The table below lists the outward shift of the neighbours and maximum shift of a host atom of 9 point defects in crystals that contain arsenic, all calculated with PBEsol in the unnamed plane-wave code.

```
crystal      crystal structure                                             defect  mean outward shift of neighbours (Å)  max. shift of a host atom (Å)
Ga4In2Sb5As                 Pm         Ga vacancy (site 3 of 4), cell of 23 atoms                                 −0.50                           2.04
Al3Ga3SbAs5               P3m1         As vacancy (site 2 of 5), cell of 47 atoms                                 −0.33                           0.66
AlIn6As7                 I-4m2         As vacancy (site 2 of 4), cell of 27 atoms                                 −0.18                           0.99
GaIn4Sb3As2                 Cm  Ga-on-Sb antisite (site 3 of 3), cell of 30 atoms                                 −0.16                           0.20
Zn2Ni2SbAs                P4mm                       Zn vacancy, cell of 23 atoms                                 −0.07                           0.22
Al6Sb3As2P                P3m1  Al-on-Sb antisite (site 1 of 3), cell of 48 atoms                                 −0.06                           0.13
GaIn3As4                    Cm  As-on-In antisite (site 3 of 3), cell of 32 atoms                                 −0.03                           0.07
Al5GaAs3P3                P3m1                 P-on-Ga antisite, cell of 48 atoms                                 −0.02                           0.10
GaB2As2N                  P3m1          B vacancy (next to 1 N), cell of 53 atoms                                  0.22                           0.22
```

Moving to entries with a larger outward shift of the neighbours, one usually finds that the maximum shift of a host atom is smaller. Compared with the Al-on-Sb antisite in Al6Sb3As2P, the B vacancy in GaB2As2N has a larger outward shift of the neighbours (0.22 Å vs. −0.06 Å) and still a larger maximum shift of a host atom (0.22 Å vs. 0.13 Å), contrary to the trend.